This table holds calculated values, not measured ones: the maximum atomic spin moment, Fermi velocity and density of states near the Fermi level of 12 crystals with the Heusler structure that contain tin, obtained with r2SCAN in VASP. Unlike the other columns, the mean atomic mass follows from the formula alone.

| crystal | max. spin moment of an atom (μB) | mean Fermi velocity (×10⁵ m/s) | DOS within 0.2 eV of the Fermi level (states/eV per atom) | mean atomic mass (u) |
|---|---|---|---|---|
| CoAu2Sn | 2.08 | 5.3 | 0.5 | 142.90 |
| MnAu2Sn | 4.22 | 9.9 | 0.3 | 141.90 |
| MnPt2Sn | 4.13 | 8.4 | 0.4 | 140.95 |
| TaCo2Sn | 1.46 | 3.1 | 0.4 | 104.38 |
| MnAg2Sn | 4.18 | 8.8 | 0.3 | 97.35 |
| MnPd2Sn | 4.18 | 8.3 | 0.4 | 96.62 |
| CuRu2Sn | 0.65 | 4.0 | 1.0 | 96.10 |
| CoRu2Sn | 2.39 | 3.7 | 0.8 | 94.95 |
| MnRu2Sn | 3.55 | 3.1 | 0.8 | 93.95 |
| ZrCo2Sn | 1.24 | 5.2 | 0.2 | 81.95 |
| MnCo2Sn | 3.46 | 4.9 | 0.4 | 72.88 |
| MnNi2Sn | 3.89 | 5.7 | 0.5 | 72.76 |

Crystals with a higher Fermi velocity mostly have a larger maximum atomic spin moment as well. The tendency does not hold for ZrCo2Sn and MnRu2Sn. The Fermi velocity of ZrCo2Sn is 5.2 ×10⁵ m/s and that of MnRu2Sn is 3.1 ×10⁵ m/s, but the maximum atomic spin moment of ZrCo2Sn, 1.24 μB, is smaller than the 3.55 μB of MnRu2Sn. Going down a group does not change the maximum atomic spin moment in one direction here: MnNi2Sn 3.89 μB, MnPd2Sn 4.18 μB, MnPt2Sn 4.13 μB.